Calculations with LDA in CP2K 2026.2 gave the density, mean nearest-neighbour distance and band gap for 10 crystals of space group Pm, which are tabulated below.

\begin{tabular}{lrrr}
\hline
crystal & density (g/cm³) & mean nearest-neighbour distance (Å) & band gap (eV) \\
\hline
Si3Sn & 3.7 & 2.3725 & 0.17 \\
Al5InSb5As & 4.6 & 2.5845 & 0.79 \\
Al5InSb6 & 4.6 & 2.6467 & 1.05 \\
Al3BSb2N2 & 4.7 & 1.9717 & 0.00 \\
Al5Ga3In2Sb10 & 5.1 & 2.6422 & 0.24 \\
Al3B5Sb8 & 5.6 & 2.3024 & 0.00 \\
Ga3BSb2N2 & 6.2 & 2.0131 & 0.00 \\
In3BSb2N2 & 6.4 & 2.1698 & 0.00 \\
Si2GeSnPbC3 & 6.7 & 2.0077 & 0.00 \\
Mo2TeSe2S & 7.0 & 2.5032 & 0.52 \\
\hline
\end{tabular}

The crystals Al5InSb6 and Al5Ga3In2Sb10 had nearly the same mean nearest-neighbour distance (2.6467 Å and 2.6422 Å) but clearly different values of band gap (1.05 eV and 0.24 eV). The band gap tended to rise with the mean nearest-neighbour distance.

The tendency did not hold for Al5Ga3In2Sb10 compared with Al5InSb5As: with a larger mean nearest-neighbour distance (2.6422 Å against 2.5845 Å), Al5Ga3In2Sb10 had a smaller band gap, 0.24 eV against 0.79 eV. The 4 crystals that contain boron had a mean band gap of 0.00 eV, compared with 0.46 eV for the others. As is common for LDA, the calculated band gaps were expected to fall below measured values.